## Calculated minimum direct gap and ionisation energy of films with (100) faces

This section reports the minimum direct gap and ionisation energy of 6 films with (100) faces. The values were calculated with VASP, using LDA. All structures were relaxed beforehand with PBE, and these geometries were kept for the present calculations.

<table>
<tr><th>crystal</th><th>crystal structure</th><th>film</th><th>minimum direct gap (eV)</th><th>ionisation energy (eV)</th></tr>
<tr><td>LiGeBO4(100)</td><td>I-4</td><td>11.4 Å</td><td>3.4</td><td>7.5</td></tr>
<tr><td>ZrHfO4(100)</td><td>Cmmm</td><td>10.3 Å</td><td>2.5</td><td>7.3</td></tr>
<tr><td>MgZnO2(100)</td><td>Pmn2_1</td><td>9.9 Å</td><td>2.1</td><td>6.1</td></tr>
<tr><td>AlB2N3(100)</td><td>Imm2</td><td>8.2 Å</td><td>2.6</td><td>6.0</td></tr>
<tr><td>Sn2SeS(100)</td><td>Pmn2_1</td><td>6.2 Å</td><td>0.9</td><td>5.4</td></tr>
<tr><td>Si2GeC(100)</td><td>Pmn2_1</td><td>6.9 Å</td><td>0.7</td><td>5.0</td></tr>
</table>

In general, the ionisation energy is higher where the minimum direct gap is larger. A counterexample is AlB2N3(100), whose minimum direct gap (2.6 eV) is larger than that of ZrHfO4(100) (2.5 eV) but whose ionisation energy (6.0 eV) is lower than the value for ZrHfO4(100) (7.3 eV).